### Crystals of space group Cmc2_1 compared by shear modulus and band gap

We calculated the shear modulus and band gap of 8 crystals of space group Cmc2_1 with PBE, using VASP, and list them in the table. Only the mean atomic mass is not a calculated result. It is obtained from the formula. Compared with measurement, PBE usually underestimates band gaps.

```
crystal   shear modulus (GPa)  band gap (eV)  mean atomic mass (u)
CsKSe3                    6.2          0.780                  81.8
Si2N2O                   94.3          4.920                  20.0
Ti2N2O                   29.4          2.068                  27.9
Al2InP3                  40.4          1.817                  43.6
Si2P2O                   36.5          1.502                  26.8
Si2As2O                  28.8          1.235                  44.4
Al2InAs3                 33.6          0.986                  65.6
Al3AsP2                  43.2          1.879                  36.3
```

At 94.3 GPa, the shear modulus of Si2N2O is the highest in the table. At the other end stands CsKSe3, whose shear modulus of 6.2 GPa is the lowest. On the whole, the shear modulus is higher where the band gap is larger, although the rule is not strict. One exception is Ti2N2O, which has a larger band gap than Al2InP3 (2.068 eV against 1.817 eV) but a lower shear modulus (29.4 GPa against 40.4 GPa). The series Si2N2O 94.3 GPa, Si2P2O 36.5 GPa, Si2As2O 28.8 GPa changes only one element, each time for the next one down the group, and the shear modulus drops with every step.